For 11 films with (010) faces, the work function and density of states near the Fermi level were calculated with PBE using VASP 6.6.1. The results are given below. Prior to these calculations, the structures were relaxed with PBEsol.

```
crystal        crystal structure                    film  work function (eV)  DOS within 0.2 eV of the Fermi level (states/eV per atom)
KBaSr2(010)                    –  13 Å, K at the surface               2.335                                                      1.167
Ca2GaSn(010)                Amm2                   9.1 Å               2.990                                                      0.456
Al2RuN3(010)                Pmmn                   4.2 Å               3.831                                                      0.383
TiB(010)                    Pnma                   7.6 Å               3.865                                                      0.627
In2Sn(010)                  C2/m                   6.7 Å               3.967                                                      0.509
Al3Ni(010)                  C2/m                   6.9 Å               4.172                                                      0.480
TiCoSi(010)                 Pnma                   5.5 Å               4.460                                                      0.772
NiPdSiGe(010)             Pmn2_1                  10.9 Å               4.555                                                      0.414
NiIrGe2(010)              P2_1/m                   3.6 Å               4.612                                                      0.654
AgW3(010)                   Cmmm                   8.8 Å               4.727                                                      0.839
Si4GeC(010)                 Imm2                   5.4 Å               5.077                                                      0.454
```

In these data, the density of states near the Fermi level gives no clear indication of the work function. Averaged over the 3 crystals that contain germanium, the work function is 4.748 eV, against 3.793 eV for the rest.